**Computed change in volume per atom, maximum gap near the Fermi level and distance to the site's neighbours for point defects in crystals that contain selenium**

Here are the change in volume per atom, maximum gap near the Fermi level and distance to the site's neighbours I calculated for 14 point defects in crystals that contain selenium, using r2SCAN+D3(BJ) as implemented in VASP.

```
crystal     crystal structure                      defect  change in volume (%)  max. gap near the Fermi level (eV)  mean distance to neighbours (Å)
Se                     P3_221                     5.56% P                  −5.4                                 0.4                            2.273
HfSe2               CdI2 type                    11.1% Ga                  −1.7                                 0.5                            2.622
HgSe                   P3_221  Ge-doped, cell of 24 atoms                  −1.2                                 0.4                            2.538
W2SeS3                 P2_1/m                     8.33% N                  −1.1                                 0.3                            2.005
InSe                 P6_3/mmc  Mn-doped, cell of 32 atoms                  −0.9                                 0.5                            2.558
WMoSe4                   Pmma  Cl-doped, cell of 24 atoms                  −0.5                                 0.7                            2.525
W2Te2SeS                 P3m1  Br-doped, cell of 24 atoms                  −0.2                                 0.4                            2.632
CdPSe3                    R-3                     12.5% S                   0.2                                 0.5                            2.348
Sn2SeS3                    Cm                    8.33% As                   0.4                                 0.7                            2.712
W4Te2SeS5                  Cm                    12.5% Ta                   0.4                                 0.5                            2.475
BiSbTe2Se                C2/m                    12.5% Br                   0.7                                 0.2                            3.078
GaIn3Se2S2                 Pm                      25% Br                   0.8                                 0.9                            2.856
Ga4Te3Se                 P3m1                      25% Cd                   1.0                                 0.2                            2.752
HfSnSe4                 P-3m1  Br-doped, cell of 24 atoms                   1.3                                 0.6                            2.893
```

BiSbTe2Se with 12.5% Br comes out with the largest distance to the site's neighbours in the table (3.078 Å), and W2SeS3 with 8.33% N with the smallest distance to the site's neighbours (2.005 Å). The distance to the site's neighbours and the change in volume per atom broadly go together here, so that a larger distance to the site's neighbours usually comes with a larger change in volume per atom. Not every pair fits, though. HfSe2 with 11.1% Ga has a distance to the site's neighbours of 2.622 Å and CdPSe3 with 12.5% S one of 2.348 Å, so HfSe2 with 11.1% Ga is the one with the larger distance to the site's neighbours, and still its change in volume per atom of −1.7 % is smaller than the 0.2 % of CdPSe3 with 12.5% S.